### A table of maximum atomic spin moment and degree of spin polarisation near the Fermi level for crystals that contain cobalt

The table below collects the maximum atomic spin moment and degree of spin polarisation near the Fermi level for 9 crystals that contain cobalt, computed with WC in SIESTA. The mean atomic mass column isn't a calculated result, since it simply follows from the formula.

\begin{tabular}{lrrrr}
\hline
crystal & structure & max. spin moment of an atom (μB) & degree of spin polarisation (\%) & mean atomic mass (u) \\
\hline
CoSi & P4/mmm & 0.46 & 16 & 43.51 \\
TiCo & CsCl type & 0.70 & 10 & 53.40 \\
TiCo3 & Cu3Au type & 0.39 & 25 & 56.17 \\
FeCo & Cmme & 2.50 & 64 & 57.39 \\
CoNi & R-3m & 1.63 & 71 & 58.81 \\
CoNi2Sn & F-43m & 0.74 & 51 & 73.76 \\
CoPd & P4/mmm & 1.89 & 78 & 82.68 \\
FeCoNiPt & Pmmm & 2.86 & 48 & 92.14 \\
CoAg3 & Imm2 & 1.74 & 72 & 95.64 \\
\hline
\end{tabular}

Broadly, crystals with a higher degree of spin polarisation near the Fermi level also have a higher mean atomic mass, though not every pair follows this. Take CoNi and FeCoNiPt, though. The degree of spin polarisation near the Fermi level of CoNi is higher, 71 % to 48 %, but its mean atomic mass, at 58.81 u, is lower than the 92.14 u of FeCoNiPt. If we look down the degree of spin polarisation near the Fermi level column, CoPd has the highest degree of spin polarisation near the Fermi level, 78 %, while TiCo has the lowest degree of spin polarisation near the Fermi level, 10 %. Look at CoNi and CoAg3. Their degree of spin polarisation near the Fermi level is nearly the same (71 %, 72 %), but the mean atomic mass is not: 58.81 u for CoNi, 95.64 u for CoAg3.